**Table of elastic constant C11, volume per atom and minimum optical phonon frequency for a set of crystals of space group P-4m2**

Listed below are the elastic constant C11, volume per atom and minimum optical phonon frequency of 10 crystals of space group P-4m2. All values are calculated, with PET-MAD-S 1.6 as the method and UPET as the program.

| crystal | C11 (GPa) | volume per atom (Å³) | min. optical phonon at Γ (cm⁻¹) |
|---|---|---|---|
| Hf2CuAuSi4 | 223 | 15.87 | 87.2 |
| Ca3Hf3Si2C2 | 206 | 19.26 | 59.9 |
| CsTiCuN2 | 171 | 17.85 | 58.1 |
| KTiCuN2 | 166 | 16.00 | 73.7 |
| Co2IN | 124 | 15.87 | 62.4 |
| La2CuPdSb4 | 104 | 25.30 | 28.8 |
| Mg2PbP2 | 93 | 22.19 | 79.7 |
| ZrSnS4 | 74 | 22.05 | 68.5 |
| CdPbSe2 | 47 | 34.08 | 24.8 |
| Cs2AgBiSb2 | 28 | 39.86 | 45.4 |

- In general, the higher the minimum optical phonon frequency, the smaller the volume per atom, with some exceptions.
- Mg2PbP2 and CsTiCuN2 form an exception: the higher minimum optical phonon frequency belongs to Mg2PbP2 (79.7 cm⁻¹, compared with 58.1 cm⁻¹), whereas its volume per atom (22.19 Å³) is larger than that of CsTiCuN2 (17.85 Å³).
- The minimum optical phonon frequency ranges from 24.8 cm⁻¹ for CdPbSe2 to 87.2 cm⁻¹ for Hf2CuAuSi4.